Effective hole mass, lattice parameter a and effective electron mass for a set of crystals of space group I-42m

The table below lists the effective hole mass, lattice parameter a and effective electron mass of 7 crystals of space group I-42m, calculated with r2SCAN+SOC in the unnamed plane-wave code.

\begin{tabular}{lrrr}
\hline
crystal & hole mass (mₑ) & a (Å) & electron mass (mₑ) \\
\hline
Mg2GaAgTe4 & 0.312 & 6.4350 & 0.162 \\
Hf3SnO8 & 1.605 & 5.0639 & 0.697 \\
Hf3TiO8 & 1.676 & 5.0104 & 3.017 \\
CdAg2SiTe4 & 0.145 & 6.3087 & 0.076 \\
VAg3O4 & 1.592 & 4.9713 & 0.673 \\
VCu3O4 & 1.860 & 4.5338 & 0.590 \\
MgCu2SiSe4 & 0.419 & 5.6812 & 0.160 \\
\hline
\end{tabular}

On the whole, the effective hole mass is smaller where the lattice parameter a is larger, though the tendency is not strict. The tendency does not hold for Mg2GaAgTe4 and CdAg2SiTe4. Although the lattice parameter a of Mg2GaAgTe4 is larger (6.4350 Å, compared with 6.3087 Å), its effective hole mass of 0.312 mₑ is larger than the 0.145 mₑ of CdAg2SiTe4. Taking the 4 crystals that contain oxygen as a group gives a mean lattice parameter a of 4.8948 Å, compared with 6.1416 Å for the rest of the table.